### Films that contain chlorine compared by band gap, mean nearest-neighbour distance and surface energy

For 13 films that contain chlorine, we calculated the band gap, mean nearest-neighbour distance and surface energy with PBEsol in GPAW 26.7.0, and the results are listed in the table.

| crystal | crystal structure | film | band gap (eV) | mean nearest-neighbour distance (Å) | surface energy (J/m²) |
|---|---|---|---|---|---|
| Bi4PClO4(010) | C2/m | 5.7 Å | 0.0 | 2.31 | 0.660 |
| Rb2WCl6(111) | Fm-3m | 5.7 Å | 0.0 | 2.58 | 0.079 |
| Cu2AsCl(11-20) | P3m1 | 10.0 Å | 0.0 | 2.29 | 0.086 |
| GeSnPCl(11-20) | R3m | 7.8 Å | 0.4 | 2.51 | 0.362 |
| Li4PCl(11-20) | R-3m | 8.4 Å | 1.3 | 2.39 | 0.419 |
| AgBi2S3Cl(010) | P2_1/m | 4.0 Å | 1.5 | 2.47 | 0.278 |
| Li3ICl2(100) | I4/mmm | 11.6 Å | 3.2 | 2.52 | 0.175 |
| RbGeCl3(100) | P2_1/m | 21.9 Å | 3.6 | 2.52 | 0.116 |
| RbK5Cl6(010) | C2/m | 20.0 Å | 4.4 | 3.08 | 0.280 |
| LiCl(110) | rock salt | 5.4 Å | 4.6 | 2.47 | 0.423 |
| BaCl2(001) | Pnma | 14.0 Å | 5.1 | 3.04 | 0.283 |
| CaCl2(010) | Pnnm | 19.2 Å | 5.2 | 2.69 | 0.279 |
| BaClF(100) | P4/nmm | 8.7 Å | 5.2 | 2.73 | 0.437 |

On the whole, band gap and mean nearest-neighbour distance move in the same direction here. Crystals with a larger band gap mostly show a larger mean nearest-neighbour distance. A counterexample is LiCl(110), which has a larger band gap than Rb2WCl6(111) (4.6 eV against 0.0 eV) and still a mean nearest-neighbour distance that is smaller (2.47 Å against 2.58 Å). If we split the table, the 3 crystals that contain phosphorus average 0.6 eV in band gap, and the rest average 3.3 eV.